Values of band gaps for a set of crystals of space group Cm that contain oxygen

For 7 crystals of space group Cm that contain oxygen, I calculated the band gaps with LDA in SIESTA, and the results are in the table below. All structures had been relaxed beforehand with PBEsol. Unlike the other columns, the mean atomic mass is simply worked out from the formula.

```
crystal    mean atomic mass (u)  band gap (eV)
NbVO4                     34.64            0.0
Mg5CuO6                   23.42            0.0
MgZn3O4                   35.56            1.5
Ga3InO6                   42.00            1.6
ZrTiO4                    33.85            2.5
HfTi3O8                   37.51            2.8
Al2SiGeO7                 24.24            3.5
```

For these crystals, the mean atomic mass does not follow the band gap in any obvious way.